**Calculation of volume per atom, formation energy and density for crystals of space group P3m1**

The table lists the volume per atom, formation energy and density of 8 crystals of space group P3m1, as calculated at the RPBE level with the unnamed code.

<table>
<tr><th>crystal</th><th>volume per atom (Å³)</th><th>formation energy (eV/atom)</th><th>density (g/cm³)</th></tr>
<tr><td>Zn4SeS3</td><td>21.8</td><td>-0.75</td><td>4.16</td></tr>
<tr><td>Cd4SeS3</td><td>28.0</td><td>-0.63</td><td>4.62</td></tr>
<tr><td>NbV2BC2</td><td>10.2</td><td>-0.46</td><td>6.21</td></tr>
<tr><td>CoCuSbP</td><td>16.5</td><td>-0.05</td><td>6.94</td></tr>
<tr><td>Ni2AgIr3</td><td>14.3</td><td>0.18</td><td>15.50</td></tr>
<tr><td>Ni2CuIr3</td><td>13.5</td><td>0.09</td><td>15.56</td></tr>
<tr><td>FeNi2Ir3</td><td>13.1</td><td>0.07</td><td>15.86</td></tr>
<tr><td>Ni2Ir3Ru</td><td>13.6</td><td>0.04</td><td>16.16</td></tr>
</table>

- A tendency is observed for the formation energy to be higher where the density is higher.
- A departure from this tendency is seen for Ni2Ir3Ru and Ni2AgIr3. Although the density of Ni2Ir3Ru (16.16 g/cm³) is higher than that of Ni2AgIr3 (15.50 g/cm³), its formation energy is lower, at 0.04 eV/atom against 0.18 eV/atom.
- Of all entries, Ni2AgIr3 has the highest formation energy and Zn4SeS3 the lowest, with 0.18 eV/atom and -0.75 eV/atom respectively.